# Computed Young's modulus, elastic constant C44 and elastic constant C11 for crystals of space group Fm-3m

For 11 crystals of space group Fm-3m, the Young's modulus, elastic constant C44 and elastic constant C11 given below were calculated at the PET-OMat-S level using UPET.

| crystal | Young's modulus (GPa) | C44 (GPa) | C11 (GPa) |
|---|---|---|---|
| Cs2SiF6 | 16.1 | 5.99 | 24.72 |
| Li3Cd | 20.0 | 16.35 | 24.71 |
| Na3Bi | 20.1 | 19.10 | 20.70 |
| Li3Zn | 20.8 | 17.20 | 25.13 |
| Li3Hg | 21.6 | 19.27 | 27.15 |
| Na6MnCl8 | 30.7 | 11.07 | 40.07 |
| Al7Ag | 58.7 | 22.40 | 101.22 |
| Lu2Sc6CN | 78.1 | 35.67 | 106.88 |
| ZrVF6 | 82.9 | 12.21 | 195.94 |
| Fe3Sn | 91.8 | 83.47 | 107.79 |
| Ba2LaNbO6 | 116.8 | 27.31 | 231.63 |

- In general, the elastic constant C11 is higher where the Young's modulus is higher, although the trend is not strict.
- The tendency does not hold for Na3Bi and Cs2SiF6. Although Na3Bi has a higher Young's modulus (20.1 GPa, against 16.1 GPa for Cs2SiF6), its elastic constant C11 of 20.70 GPa is lower than the 24.72 GPa of Cs2SiF6.
- For Li3Zn 20.8 GPa, Li3Cd 20.0 GPa, Li3Hg 21.6 GPa, the Young's modulus shows no steady trend as the varying element descends its group.